The following 14 crystals of two elements were calculated with optB88-vdW. The program was SIESTA 5.4.2. The table shows their Poisson's ratio, formation energy and Debye temperature.

```
crystal             Poisson's ratio  formation energy (eV/atom)  elastic Debye temperature (K)
ZrN (rock salt)               0.252                       −2.19                          645.6
GaN (zinc blende)             0.254                       −0.75                          582.6
Na2Zn (I4/mcm)                0.258                        0.00                          255.3
HfN (rock salt)               0.262                       −2.13                          490.0
TiZn3 (Cu3Au type)            0.289                       −0.22                          365.0
LaS (rock salt)               0.289                       −2.44                          304.8
InSb (zinc blende)            0.290                       −0.10                          184.0
IrO2 (Pa-3)                   0.297                       −1.12                          521.4
TiPd3 (Cu3Au type)            0.298                       −0.65                          394.2
AlNi (CsCl type)              0.303                       −0.67                          503.6
LaCd (CsCl type)              0.341                       −0.34                          176.8
Al3Rh (Cu3Au type)            0.365                       −0.48                          373.8
HgTe (zinc blende)            0.389                       −0.14                          126.3
HgTe (NiAs type)              0.419                       −0.09                          108.0
```

Crystals with a higher Debye temperature tend to have a lower formation energy. The rule is not strict. Compare AlNi and LaS. The Debye temperature of AlNi is higher, at 503.6 K against 304.8 K. Yet its formation energy is higher: −0.67 eV/atom against −2.44 eV/atom. Among these crystals, the formation energy of Na2Zn is highest, namely 0.00 eV/atom. That of LaS is lowest, namely −2.44 eV/atom. On average, the formation energy is −1.69 eV/atom for the 3 crystals that contain nitrogen, and −0.57 eV/atom for the rest.